## Mean nearest-neighbour distance and density of states near the Fermi level of crystals that contain ruthenium from calculation

Calculations with PBEsol in CP2K 2026.2 supplied the mean nearest-neighbour distance and density of states near the Fermi level shown here for 16 crystals that contain ruthenium. Unlike the other columns, the mean atomic mass comes directly from the formula, not from calculation.

```
crystal     structure  mean nearest-neighbour distance (Å)  DOS within 0.2 eV of the Fermi level (states/eV per atom)  mean atomic mass (u)
RuW3             P2/m                                2.677                                                      0.828                 163.1
IrRu3        P6_3/mmc                                2.645                                                      0.838                 123.9
RuSn2          I4/mcm                                2.823                                                      0.730                 112.8
Ir3RuSi3Ge         R3                                2.496                                                      0.560                 104.3
RuRe2B2        P4/mbm                                2.125                                                      0.616                  99.0
Ru2AsSe          Pmm2                                2.488                                                      0.645                  89.0
LiCrRu2       Heusler                                2.500                                                      0.788                  65.3
CoIrRuSi6        Imm2                                2.315                                                      0.341                  57.9
Al3Ru2       P6_3/mmc                                2.451                                                      0.500                  56.6
RuMo2N3         P-6m2                                2.124                                                      0.528                  55.8
Al2NiRu          P2_1                                2.442                                                      0.486                  53.4
Ni3RuSi4           R3                                2.366                                                      0.329                  48.7
Sr2RuO4        I4/mmm                                2.115                                                      0.477                  48.6
Al5Ni3CuRu       P4mm                                2.516                                                      0.332                  47.6
Sr2ZrRuO6        I4/m                                2.123                                                      0.249                  46.4
TiRuO4           Cmmm                                1.957                                                      0.669                  35.5
```

Mean nearest-neighbour distance and mean atomic mass tend to rise together here: where the mean nearest-neighbour distance is larger, the mean atomic mass is usually higher too. For Al5Ni3CuRu (mean nearest-neighbour distance 2.516 Å, mean atomic mass 47.6 u) and RuRe2B2 (mean nearest-neighbour distance 2.125 Å, mean atomic mass 99.0 u), the tendency fails: the larger mean nearest-neighbour distance belongs to Al5Ni3CuRu, yet its mean atomic mass is lower. Among all entries, RuSn2 shows the largest mean nearest-neighbour distance (2.823 Å) and TiRuO4 the smallest (1.957 Å).